The table lists the density and volume per atom of 9 crystals of three elements, calculated with MACE-MPA-0 in MACE. Mean atomic masses come straight from the formula, not from the calculations.

| crystal | mean atomic mass (u) | density (g/cm³) | volume per atom (Å³) |
|---|---|---|---|
| Al2GaN3 (Cm) | 28 | 4.164 | 11.0 |
| ZnSiO3 (Ibam) | 28 | 3.234 | 14.5 |
| Zr3SiO8 (P2/m) | 36 | 4.970 | 12.0 |
| HfV3O8 (Pmmm) | 38 | 5.767 | 11.0 |
| Al2Co3Cu3 (Amm2) | 53 | 7.415 | 11.8 |
| Cu6PbO5 (I4mm) | 56 | 7.271 | 12.7 |
| Fe2Co2Pd (R3m) | 67 | 8.870 | 12.6 |
| Si3Ge5Sn2 (C2) | 68 | 4.675 | 24.3 |
| VNi2Sn (Heusler) | 72 | 8.617 | 13.8 |

On the whole, the mean atomic mass is higher where the density is higher. Compare Al2Co3Cu3 with Si3Ge5Sn2. The density of Al2Co3Cu3 is higher (7.415 g/cm³ against 4.675 g/cm³), while its mean atomic mass is lower (53 u against 68 u). In this pair the less dense crystal is Si3Ge5Sn2, despite its heavier atoms. Each atom takes up more room (24.3 Å³ against 11.8 Å³ for Al2Co3Cu3), and because density is mean atomic mass divided by volume per atom, that explains the result. For the 3 crystals that contain silicon, the density averages 4.293 g/cm³. The other crystals average 7.017 g/cm³.